Computed volume per atom and density for crystals of two elements

For 15 crystals of two elements, the volume per atom and density were calculated with PBE using the unnamed plane-wave code, and the results are collected below.

| crystal | volume per atom (Å³) | density (g/cm³) |
|---|---|---|
| KAs2 (P4/mmm) | 28.06 | 3.7 |
| La3B2 (Pm-3m) | 27.37 | 5.3 |
| Sr2C (antifluorite) | 25.52 | 4.1 |
| B2Bi3 (R-3m) | 22.22 | 9.7 |
| Ba2C3 (Pm-3m) | 21.92 | 4.7 |
| Hf7S (Pm-3) | 21.34 | 12.5 |
| ZnGe3 (P-6m2) | 18.56 | 6.3 |
| Cd3C (Cu3Au type) | 18.14 | 8.0 |
| FePt (P6_3/mmc) | 16.94 | 12.3 |
| PdPt2 (P6/mmm) | 16.73 | 16.4 |
| MoGe (Fd-3m) | 16.06 | 8.7 |
| InO2 (F-43m) | 12.39 | 6.6 |
| SiC2 (Immm) | 12.34 | 2.3 |
| BP2 (I4_1/amd) | 12.14 | 3.3 |
| CdC3 (P4/mmm) | 11.01 | 5.6 |

- The table shows no clear relation between volume per atom and density.
- The density of a crystal is its mean atomic mass over its volume per atom. For mass in u and volume in Å³, the factor 1.6605 converts the ratio to g/cm³.
- Values of volume per atom range from 11.01 Å³ for CdC3 to 28.06 Å³ for KAs2.